The table below has 10 crystals that contain lithium in it. The columns are mean nearest-neighbour distance and shear modulus. None of it is measured. It all comes from SevenNet-0+D3(BJ) runs in SevenNet.

| crystal | mean nearest-neighbour distance (Å) | shear modulus (GPa) |
|---|---|---|
| Li6LaYSb4 (P2/m) | 2.783 | 21.18 |
| Li2GePbTe4 (I-4) | 2.706 | 2.80 |
| BaLiCl3 (cubic perovskite) | 2.632 | 18.77 |
| Li3PSeS3 (Cm) | 2.199 | 5.96 |
| LiBiO3 (R-3) | 2.107 | 24.18 |
| LiTi2BiO6 (P4/mmm) | 2.076 | 70.31 |
| NaLiTa2O6 (R3) | 1.987 | 70.50 |
| Li2SnO3 (Cmc2_1) | 1.949 | 27.58 |
| LiGaO2 (Pna2_1) | 1.886 | 41.03 |
| Li2AlGaO4 (C222_1) | 1.822 | 39.32 |

- The shear modulus and the mean nearest-neighbour distance mostly pull in opposite directions. The crystals with the higher shear modulus tend to have the smaller mean nearest-neighbour distance.
- But look at NaLiTa2O6 and Li2AlGaO4. NaLiTa2O6 has the higher shear modulus, 70.50 GPa against 39.32 GPa. Yet its mean nearest-neighbour distance is larger: 1.987 Å against 1.822 Å.
- Which crystal has the largest mean nearest-neighbour distance? That's Li6LaYSb4, at 2.783 Å. The smallest belongs to Li2AlGaO4, at 1.822 Å.

One thing to keep in mind. These calculations do not tell us whether every one of these crystals can be made. Some exist only on paper.